# Results for point defects in crystals that contain oxygen: maximum atomic spin moment and maximum gap near the Fermi level

In the table I have put together the maximum atomic spin moment and maximum gap near the Fermi level of 12 point defects in crystals that contain oxygen. I calculated every value myself in CP2K at the PBE+D3 level. For the geometry of each crystal I used structures relaxed earlier with PBE.

```
crystal	crystal structure	defect	max. spin moment of an atom (μB)	max. gap near the Fermi level (eV)
ZnCO3	R-3c	Sb-doped, cell of 40 atoms	0.8	2.936
Si2GeO6	C2	25% Al	0.3	3.882
BaSnO3	Cmmm	Ba vacancy, −1.2% biaxial strain in the (110) plane, cell of 29 atoms	0.2	0.304
CsRbCl2O6	R3m	Te-doped, cell of 30 atoms	0.2	3.924
MgCdSn2O6	R3	Mg vacancy, cell of 39 atoms	0.2	1.568
Al2O3	R-3c	Zn-doped, cell of 40 atoms	0.1	5.195
LiAlO2	P4_12_12	6.25% N	0.9	2.711
Al2P3H3O9	P6_3/m	N-doped, cell of 34 atoms	0.9	4.188
Zn2GeSnO6	R3	Zn-on-Ge antisite, cell of 40 atoms	0.2	1.165
Ba2I2O	Ibam	12.5% Se	0.7	2.406
Al3GaO6	R3	Ge-doped, cell of 40 atoms	0.6	2.930
AlInO3	R32	4.17% N	0.8	1.063
```

The maximum gap near the Fermi level ranges from 0.304 eV for the Ba vacancy in BaSnO3 to 5.195 eV for Zn-doped Al2O3. The maximum gap near the Fermi level and the maximum atomic spin moment do not seem to be related in any clear way here. The 3 crystals that contain tin have a mean maximum gap near the Fermi level of 1.012 eV, while the others have a mean of 3.248 eV.